**Density of states near the Fermi level and Fermi velocity in crystals of two elements**

Below are density of states near the Fermi level and Fermi velocity for 13 crystals of two elements. All values come from TM calculations run in VASP 6.6.1.

| crystal | structure | DOS within 0.2 eV of the Fermi level (states/eV per atom) | mean Fermi velocity (×10⁵ m/s) |
|---|---|---|---|
| AlPd3 | Cu3Au type | 0.81 | 3.5 |
| InSb | R-3m | 0.59 | 9.8 |
| Al2Cu | antifluorite | 0.28 | 11.3 |
| TiSi | NiAs type | 0.56 | 5.1 |
| GaRu | CsCl type | 0.87 | 4.9 |
| TaPt3 | Cu3Au type | 1.26 | 2.5 |
| AuSn | NiAs type | 0.33 | 11.5 |
| AuPd3 | Cmmm | 1.46 | 2.7 |
| CuAg2 | I4/mmm | 0.28 | 10.5 |
| SnSb | rock salt | 0.41 | 13.9 |
| FeSi2 | fluorite | 0.87 | 4.2 |
| AgPd3 | Cmmm | 1.11 | 3.3 |
| ZnTe | rock salt | 0.49 | 6.4 |

In general, the density of states near the Fermi level decreases as the Fermi velocity increases, though not in every case. The trend does not always hold. SnSb has a higher Fermi velocity than CuAg2 (13.9 ×10⁵ m/s against 10.5 ×10⁵ m/s), yet its density of states near the Fermi level is higher: 0.41 states/eV per atom compared with 0.28 states/eV per atom. Averaged over the 3 crystals that contain palladium, the density of states near the Fermi level is 1.13 states/eV per atom. For the remaining crystals it is 0.59 states/eV per atom.